# Volume per atom and density of crystals of three elements

We take 6 crystals of three elements and compare their volume per atom and density, calculated with PET-OMAD-S using UPET. Mean atomic mass is read off the composition, so it is not a result of the runs.

| crystal | structure | volume per atom (Å³) | mean atomic mass (u) | density (g/cm³) |
|---|---|---|---|---|
| ZrHf3N4 | Cmmm | 11.5 | 85.34 | 12.4 |
| AlHgO2 | R-3m | 11.4 | 64.89 | 9.4 |
| Zr2Nb4C3 | P-3m1 | 14.7 | 65.57 | 7.4 |
| InAsN2 | P-4m2 | 14.5 | 54.44 | 6.3 |
| NaAg3I4 | P-43m | 35.9 | 106.78 | 4.9 |
| Mg8GePb3 | Pm-3m | 25.2 | 74.06 | 4.9 |

Looking at volume per atom, the range runs from 11.4 Å³ for AlHgO2 up to 35.9 Å³ for NaAg3I4. Volume per atom and density roughly move against each other: where the volume per atom is larger, the density is mostly lower. Compare ZrHf3N4 and AlHgO2. The volume per atom of ZrHf3N4 is larger (11.5 Å³ against 11.4 Å³), but its density is higher (12.4 g/cm³ against 9.4 g/cm³). ZrHf3N4 is denser than AlHgO2 despite its larger volume per atom because its atoms are heavier on average, at 85.34 u against 64.89 u. Density is mean atomic mass divided by volume per atom, so the heavier atoms explain it.